# Aluminium vacancies: calculated defect formation energy and maximum shift of a host atom

Calculations with SevenNet-0+D3(BJ) in SevenNet 0.13.0 provide the defect formation energy and maximum shift of a host atom of the 15 aluminium vacancies compiled below.

| crystal | crystal structure | defect | defect formation energy (eV) | max. shift of a host atom (Å) |
|---|---|---|---|---|
| AlGa2N3 | I-4m2 | Al vacancy, cell of 29 atoms | 9.8 | 0.14 |
| LiAlSe2 | R-3m | Al vacancy, cell of 27 atoms | 4.2 | 0.15 |
| YSc2AlN4 | R3m | Al vacancy, cell of 31 atoms | 7.6 | 0.16 |
| AlGaCu2O4 | C2/m | Al vacancy, +2.4% biaxial strain in the (10-10) plane, cell of 31 atoms | 9.4 | 0.17 |
| Al4C3 | R-3m | Al vacancy (1-fold site), cell of 48 atoms | 4.2 | 0.20 |
| AlGaO3 | R32 | Al vacancy, cell of 39 atoms | 11.9 | 0.20 |
| Al3Ga2As5 | R3m | Al vacancy (site 2 of 3), cell of 29 atoms | 2.6 | 0.32 |
| Al6P5N | P31m | Al vacancy (site 1 of 3), cell of 35 atoms | 2.8 | 0.33 |
| Al2PN | R3m | Al vacancy (3-fold site), cell of 27 atoms | 3.2 | 0.34 |
| Al2SbP | R3m | Al vacancy (next to 1 P and 3 Sb), cell of 27 atoms | 0.9 | 0.38 |
| Al5GaAs3P3 | P3m1 | Al vacancy (site 2 of 5), cell of 47 atoms | 3.1 | 0.39 |
| Al5SbAs3P | Cm | Al vacancy (next to 2 As and 2 Sb), cell of 29 atoms | 1.5 | 0.42 |
| Al2InAsP2 | P3m1 | Al vacancy (next to 1 As and 3 P), cell of 23 atoms | 3.1 | 0.42 |
| Al2CdS4 | I-4 | Al vacancy (site 1 of 2), cell of 34 atoms | 5.4 | 0.84 |
| Al8Te4SeS3 | – | Al vacancy (site 3 of 4), sheet, cell of 31 atoms | 0.3 | 1.75 |

A higher defect formation energy generally goes with a smaller maximum shift of a host atom in this set. The tendency does not hold for the Al vacancy in Al2CdS4 relative to the Al vacancy in Al3Ga2As5: with 5.4 eV against 2.6 eV, the Al vacancy in Al2CdS4 has the higher defect formation energy, but its maximum shift of a host atom of 0.84 Å is larger than that of the Al vacancy in Al3Ga2As5, 0.32 Å. Among the entries, the highest defect formation energy belongs to the Al vacancy in AlGaO3, at 11.9 eV, and the lowest to the Al vacancy in Al8Te4SeS3, at 0.3 eV.

Defect energies are for neutral defects, with atoms exchanged against the pure elements.